## Table of lattice parameter b, density and band gap for crystals of space group P2_1/m that contain selenium

Calculated lattice parameter b, density and band gap of 7 crystals of space group P2_1/m that contain selenium. Method PBEsol, program Quantum ESPRESSO 7.5. Mean atomic mass: from the formula, not from the calculations.

| crystal | b (Å) | density (g/cm³) | mean atomic mass (u) | band gap (eV) |
|---|---|---|---|---|
| ZrTiSe4 | 3.78 | 5.96 | 75.8 | 0.181 |
| PbSeO3 | 5.53 | 7.11 | 66.8 | 2.826 |
| Al6Se7 | 3.79 | 4.43 | 55.0 | 0.000 |
| BaSeO3 | 5.64 | 5.14 | 52.9 | 3.789 |
| Ga6Se7 | 3.83 | 5.87 | 74.7 | 0.000 |
| ZrHfSe4 | 5.31 | 6.09 | 97.6 | 0.806 |
| In6Se7 | 4.06 | 6.29 | 95.5 | 0.000 |

Lattice parameter b and band gap tend to rise together in this table. Against the trend, Ga6Se7 has a larger lattice parameter b than ZrTiSe4, 3.83 Å against 3.78 Å, while its band gap of 0.000 eV is smaller than the 0.181 eV of ZrTiSe4.